# Calculated elastic constant C11 and effective electron mass of crystals that contain oxygen

This entry collects 6 crystals that contain oxygen. For each one, the elastic constant C11 and effective electron mass were calculated with AM05, and the runs were done in SIESTA 5.4.2.

```
crystal,C11 (GPa),electron mass (mₑ)
SrO (rock salt),182.87,0.49
Ga2CdO4 (I-4),108.86,0.26
Ba2ZrSnO6 (P4/mmm),286.58,0.38
MgIn2O4 (spinel),185.79,0.24
Na3AgO2 (R-3m),57.93,0.71
RbIO4 (F-43m),12.05,0.62
```

Of all entries, Na3AgO2 has the largest effective electron mass (0.71 mₑ) and MgIn2O4 has the smallest effective electron mass (0.24 mₑ). By and large, the effective electron mass and the elastic constant C11 move in opposite directions here: where the effective electron mass is larger, the elastic constant C11 is usually lower. A case that breaks the pattern is SrO. Its effective electron mass of 0.49 mₑ is larger than the 0.26 mₑ of Ga2CdO4, and yet its elastic constant C11, at 182.87 GPa, is higher than the 108.86 GPa of Ga2CdO4.